### Change in volume per atom and substitution energy of silver-doped crystals

What the table holds is the change in volume per atom and substitution energy of 11 silver-doped crystals, and every value comes from a MACE-MPA-0 calculation run in MACE.

| crystal | crystal structure | defect | change in volume (%) | substitution energy (eV) |
|---|---|---|---|---|
| PbF2 | fluorite | Ag-doped, cell of 24 atoms | -2.260 | 3.67 |
| Cu5Au2Pd | P4/mmm | Ag-doped, cell of 32 atoms | -0.064 | 0.35 |
| CaMgNi4 | F-43m | Ag-doped, cell of 24 atoms | 0.164 | 0.64 |
| TiPt3 | Cu3Au type | Ag-doped, cell of 32 atoms | 0.301 | 1.55 |
| PdIr2 | I4/mmm | Ag-doped, −0.8% biaxial strain in the (001) plane, cell of 27 atoms | 0.349 | 1.02 |
| CuPt | R-3m | Ag-doped, cell of 32 atoms | 0.469 | 0.81 |
| Y3Pd4 | R-3 | Ag-doped, cell of 28 atoms | 0.487 | 0.98 |
| AlMo3 | Pm-3n | Ag-doped, cell of 32 atoms | 0.533 | 2.69 |
| LuScPt2Bi2 | R3m | Ag-doped, cell of 24 atoms | 1.200 | 2.06 |
| Ti2Cu | I4/mmm | Ag-doped, cell of 27 atoms | 1.279 | 0.44 |
| Fe3Ni | Fm-3m | Ag-doped, cell of 32 atoms | 1.851 | 1.62 |

Nothing in the table has a substitution energy above that of Ag-doped PbF2, 3.67 eV, or below that of Ag-doped Cu5Au2Pd, 0.35 eV. Sorting these crystals by change in volume per atom tells us nothing clear about their substitution energy. On average, the 3 crystals that contain copper come to a substitution energy of 0.53 eV, while the remaining crystals average 1.78 eV.

Every defect is neutral. Its energy is for atoms exchanged with the pure elements.